For 6 crystals of space group I4mm, the table gives the minimum direct gap, volume per atom and formation energy, as calculated with SCAN in VASP. Unlike the other columns, the mean atomic mass is not a result of the calculations but of the formula.

| crystal | minimum direct gap (eV) | mean atomic mass (u) | volume per atom (Å³) | formation energy (eV/atom) |
|---|---|---|---|---|
| ScAlGaN3 | 1.2 | 30.6 | 9.790 | -1.208 |
| YScInN3 | 1.1 | 48.5 | 12.956 | -1.338 |
| LaLuMgO4 | 3.4 | 57.5 | 12.443 | -3.440 |
| LaMgScO4 | 3.4 | 38.9 | 12.188 | -3.344 |
| LaYMgO4 | 3.3 | 45.2 | 12.670 | -3.520 |
| LaMgAlO4 | 3.5 | 36.3 | 11.928 | -2.784 |

In most cases, the crystal with the higher mean atomic mass also has the larger volume per atom. LaLuMgO4 and YScInN3 go against this. LaLuMgO4 has the higher mean atomic mass (57.5 u against 48.5 u), yet its volume per atom is smaller: 12.443 Å³ against 12.956 Å³. Volume per atom: maximum 12.956 Å³ (YScInN3), minimum 9.790 Å³ (ScAlGaN3).